**Crystals that contain oxygen: calculated minimum direct gap, effective electron mass and mean nearest-neighbour distance**

The following table reports calculated minimum direct gap, effective electron mass and mean nearest-neighbour distance for 8 crystals that contain oxygen, obtained with PBEsol in VASP 6.6.1.

| crystal | structure | minimum direct gap (eV) | electron mass (mₑ) | mean nearest-neighbour distance (Å) |
|---|---|---|---|---|
| LaScIn2O6 | P-6m2 | 1.5 | 0.254 | 2.1678 |
| MgZn2O3 | Cc | 1.5 | 0.231 | 1.9685 |
| Al4CdO7 | C2/c | 3.2 | 0.394 | 1.7975 |
| La2YScO6 | Amm2 | 3.6 | 0.959 | 2.1946 |
| Sr3Zr2HfO9 | P4/mmm | 3.6 | 0.488 | 2.2266 |
| YScAl2O6 | R32 | 4.1 | 3.089 | 1.9306 |
| BaGeP2O8 | C2/m | 4.5 | 0.635 | 1.6680 |
| SrAl2B2O7 | R32 | 4.7 | 0.536 | 1.5505 |

The minimum direct gap and the effective electron mass are positively correlated: where the minimum direct gap is larger, the effective electron mass is usually larger too. This trend is not without exceptions. SrAl2B2O7 has a larger minimum direct gap than La2YScO6 (4.7 eV against 3.6 eV), yet its effective electron mass is smaller (0.536 mₑ against 0.959 mₑ).